Mean nearest-neighbour distance and formation energy of crystals that contain silver

The table lists the mean nearest-neighbour distance and formation energy of 8 crystals that contain silver, calculated with SevenNet-0 in SevenNet 0.13.0. Of the quantities in the table, the mean atomic mass alone is fixed by the formula and is not a calculated result. Whether each of these crystals can actually be made is not established by such calculations. Some are known only on paper.

| crystal | mean atomic mass (u) | mean nearest-neighbour distance (Å) | formation energy (eV/atom) |
|---|---|---|---|
| Al5Cu4Ag3 (Cmm2) | 59 | 2.57 | −0.11 |
| Na3Ag2F5 (Immm) | 38 | 2.37 | −2.00 |
| Ag3BO3 (R32) | 55 | 1.74 | −0.91 |
| GaAgSbCl (R3m) | 84 | 2.54 | −0.34 |
| AlAgGe2O6 (R-3) | 38 | 1.98 | −1.72 |
| CuAg2Mo2 (I4mm) | 94 | 2.67 | 0.34 |
| InAgAuPd (P3m1) | 132 | 2.74 | −0.13 |
| Sc3Cd2AgSn3 (Amm2) | 92 | 2.89 | −0.43 |

- CuAg2Mo2 and Na3Ag2F5 mark the two ends of the formation energy range, at 0.34 eV/atom and −2.00 eV/atom respectively.
- Formation energy and mean atomic mass are positively correlated in this set: crystals whose formation energy is higher mostly have a higher mean atomic mass.
- The trend does not hold for Al5Cu4Ag3 and Sc3Cd2AgSn3. Although the formation energy of Al5Cu4Ag3, −0.11 eV/atom, is higher than that of Sc3Cd2AgSn3, −0.43 eV/atom, the mean atomic mass of Al5Cu4Ag3 (59 u) is lower than that of Sc3Cd2AgSn3 (92 u).